## Computed volume per atom and density for crystals that contain bismuth

I computed the volume per atom and density for 14 crystals that contain bismuth with PBE+D3, using VASP, and collect the results in the following table. I did not calculate the mean atomic mass. It is fixed by the chemical formula alone.

```
crystal	structure	mean atomic mass (u)	volume per atom (Å³)	density (g/cm³)
NaBiCl2F2	P4mm	57	17.99	5.2
LaIn2BiO6	P-3m1	67	15.66	7.1
SrBiS2F	P4/nmm	76	22.88	5.5
BiHS	P4/nmm	81	16.86	7.9
AgBiS2	R-3m	95	21.97	7.2
BiSb3Te2Se4	Pm	115	29.42	6.5
AgBiSe2	R-3m	119	24.52	8.0
BiTeCl	P6_3mc	124	33.51	6.1
BiSbTe3	R3m	143	33.45	7.1
Bi2Te3	R-3m	160	34.48	7.7
CaBi3	Cu3Au type	167	30.22	9.2
Bi3Sb	Pm	187	34.60	9.0
Au2Bi	P6_3/mmc	201	21.81	15.3
TlBi	P4/mmm	207	31.16	11.0
```

I find the largest volume per atom for Bi3Sb (34.60 Å³) and the smallest for LaIn2BiO6 (15.66 Å³). In most cases, the crystal with the higher mean atomic mass also has the larger volume per atom. The tendency does not hold for Au2Bi and BiTeCl: although the mean atomic mass of Au2Bi (201 u) is higher than that of BiTeCl (124 u), the volume per atom of Au2Bi (21.81 Å³) is smaller than that of BiTeCl (33.51 Å³). The mean volume per atom is 32.72 Å³ among the 4 crystals that contain tellurium and 23.77 Å³ among the others.